We calculated the maximum shift of a host atom and gap between filled and empty levels of 8 selenium vacancies using PBE+D3(BJ) as implemented in VASP 6.6.1. The table below collects the values.

| crystal | crystal structure | defect | max. shift of a host atom (Å) | gap between filled and empty levels (eV) |
|---|---|---|---|---|
| TiSn3Se4S4 | P3m1 | Se vacancy (site 3 of 4), cell of 35 atoms | 0.6 | 0.08 |
| Sc2TeSe2 | R3m | Se vacancy (6-fold site), −1% biaxial strain in the (0001) plane, cell of 34 atoms | 0.1 | 0.25 |
| BiSbSe3 | R3m | Se vacancy (next to 3 Bi), cell of 34 atoms | 0.2 | 0.31 |
| WMoSe4 | P-6m2 | Se vacancy (next to 3 W), cell of 23 atoms | 0.1 | 0.55 |
| MoSeS | P6_3mc | Se vacancy, +1.5% biaxial strain in the (0001) plane, cell of 23 atoms | 0.0 | 0.02 |
| In4TeSeS2 | P3m1 | Se vacancy (site 2 of 2), cell of 47 atoms | 0.4 | 0.24 |
| Se5S | C2 | Se vacancy (site 3 of 3), cell of 35 atoms | 0.2 | 0.00 |
| Sb2Te2Se | P1 | Se vacancy (6-fold site), cell of 29 atoms | 0.4 | 0.06 |

The gaps between filled and empty levels did not follow the maximum shifts of a host atom in any evident way. For the 4 crystals that contain sulfur, the average gap between filled and empty levels was 0.08 eV. The remaining crystals averaged 0.29 eV. The gap between filled and empty levels ranged from 0.00 eV for the Se vacancy in Se5S to 0.55 eV for the Se vacancy in WMoSe4.